Crystals that contain titanium: density, formation energy and mean nearest-neighbour distance

Here are 14 crystals that contain titanium with their density, formation energy and mean nearest-neighbour distance. These values come from PBE calculations run in CP2K. Unlike the other columns, the mean atomic mass is simply worked out from the formula.

```
crystal     structure  density (g/cm³)  mean atomic mass (u)  formation energy (eV/atom)  mean nearest-neighbour distance (Å)
Zr2HfTiO8          P1              6.4                  44.7                     -3.3580                               1.9979
SrMgHfTiO6       Pmmm              5.7                  43.4                     -2.9322                               2.1380
Ti3SiO8          Immm              4.2                  25.0                     -2.8452                               1.8701
Sr2TiMnO6      P4/mmm              5.2                  37.4                     -2.7351                               2.0952
TiRuO3            R3c              6.2                  39.4                     -1.9706                               1.9830
Zr2HfTiN4          Cm              8.5                  58.1                     -1.8246                               2.2172
ZrHfTi4N6          Pm              7.2                  45.4                     -1.7725                               2.1538
ZrHf4TiN4          Pm             11.1                  90.9                     -1.5729                               2.2347
YTiGe          P4/nmm              5.4                  69.8                     -0.7033                               2.8387
Ti2MoSiC2       P-6m2              5.6                  40.6                     -0.6732                               2.2116
ZrTi3Si4         Pmmm              4.6                  43.4                     -0.5070                               2.6427
TiTaSi2Ge2       F222              7.7                  71.7                     -0.3749                               2.5973
TiTaRe2          Pmmm             15.9                 150.3                     -0.2620                               2.7038
TiWSnTe6           Cm              6.8                 124.0                     -0.2267                               2.8010
```

If you sort by mean nearest-neighbour distance, YTiGe comes out on top with 2.8387 Å and Ti3SiO8 at the bottom with 1.8701 Å. There is a general tendency for the mean nearest-neighbour distance to be larger when the formation energy is higher, but it is a tendency, not a strict rule. Compare TiRuO3 with SrMgHfTiO6. Although TiRuO3 has the higher formation energy, -1.9706 eV/atom against -2.9322 eV/atom, its mean nearest-neighbour distance of 1.9830 Å is smaller than that of SrMgHfTiO6, 2.1380 Å. A further case is TiTaSi2Ge2 against YTiGe. With -0.3749 eV/atom against -0.7033 eV/atom, TiTaSi2Ge2 has the higher formation energy, but its mean nearest-neighbour distance is smaller: 2.5973 Å against 2.8387 Å. A word of caution: this kind of calculation says nothing about whether each crystal can actually be made, and some are known only on paper.